## Computed maximum gap near the Fermi level and maximum atomic spin moment across point defects in crystals that contain oxygen

The table lists the maximum gap near the Fermi level and maximum atomic spin moment of 8 point defects in crystals that contain oxygen, calculated with vdW-DF-cx in SIESTA. Structures come from a prior relaxation with PBEsol.

| crystal | crystal structure | defect | max. gap near the Fermi level (eV) | max. spin moment of an atom (μB) |
|---|---|---|---|---|
| SiCO4 | C222_1 | B-doped, cell of 24 atoms | 6.51 | 0.16 |
| BPO4 | I-4 | P vacancy, cell of 29 atoms | 6.29 | 0.24 |
| MgCO3 | R-3c | H-doped, cell of 30 atoms | 4.14 | 0.49 |
| Na3VO4 | I-42m | Mo-doped, cell of 32 atoms | 3.33 | 0.58 |
| WO3 | P2_1/c | 4.17% N | 0.68 | 0.65 |
| TiSiO4 | P2/c | 4.17% N | 1.44 | 0.66 |
| HfTiSi2O8 | I-4m2 | Si vacancy (site 1 of 2), cell of 35 atoms | 1.50 | 1.24 |
| LiMnPO4 | I-4 | Co-doped, cell of 35 atoms | 1.08 | 4.56 |

B-doped SiCO4 has the largest maximum gap near the Fermi level, 6.51 eV, while WO3 with 4.17% N has the smallest, 0.68 eV. Where the maximum gap near the Fermi level is larger, the maximum atomic spin moment is usually smaller. The Si vacancy in HfTiSi2O8 and WO3 with 4.17% N run against this tendency: the Si vacancy in HfTiSi2O8 has the larger maximum gap near the Fermi level (1.50 eV against 0.68 eV), yet its maximum atomic spin moment is larger, 1.24 μB against 0.65 μB.